A data brief on crystals of space group Pm-3m that contain carbon: lattice parameter a, elastic constant C44 and Poisson's ratio

We calculated the lattice parameter a, elastic constant C44 and Poisson's ratio of 7 crystals of space group Pm-3m that contain carbon with HSE06, using the unnamed code. The results are summarized in the table. The column for mean atomic mass needs no calculation, since the formula determines it.

```
crystal,a (Å),C44 (GPa),Poisson's ratio,mean atomic mass (u)
HfTa3CN3,4.431,125.7,0.29,97
HfNb3CN3,4.435,142.6,0.27,64
Zr3HfCN3,4.583,170.0,0.22,63
HfV3C4,4.261,203.6,0.21,47
HfTi3CN3,4.324,186.9,0.22,47
NbV3C4,4.216,230.9,0.20,37
ZrV3C4,4.275,197.1,0.21,37
```

Among these crystals, NbV3C4 has the highest elastic constant C44 (230.9 GPa) and HfTa3CN3 the lowest (125.7 GPa). On the whole, the Poisson's ratio and the elastic constant C44 move in opposite directions: a higher Poisson's ratio mostly goes with a lower elastic constant C44. Of the crystals listed, 3 contain vanadium. Their mean elastic constant C44 is 210.5 GPa, compared with 156.3 GPa for the others.